# Ionisation energy, electron affinity and band gap across sheets that contain tin

This table covers 8 sheets that contain tin and gives ionisation energy, electron affinity and band gap for each. The values come from LDA calculations run in VASP. Before these calculations, each structure was relaxed with PBE+D3(BJ).

```
crystal            form  ionisation energy (eV)  electron affinity (eV)  band gap (eV)
ZrSn2S6    single layer                     6.8                    5.93            0.8
ZrSn3S8        2 layers                     6.7                    6.17            0.6
ZrHfSn2S8      2 layers                     6.7                    5.63            1.1
Sn3Se2S4       2 layers                     6.6                    5.54            1.0
TiSn2S6        2 layers                     6.5                    6.18            0.4
SnSe2          2 layers                     6.1                    5.61            0.5
GeSn2Se6       2 layers                     6.0                    5.78            0.2
Pt2SnSe6       2 layers                     5.3                    4.96            0.4
```

Sort the rows by ionisation energy, and the band gap mostly rises along with it. ZrSn2S6 breaks the tendency. With 6.8 eV, its ionisation energy is higher than the 6.7 eV of ZrHfSn2S8. Its band gap of 0.8 eV is smaller than the 1.1 eV of ZrHfSn2S8.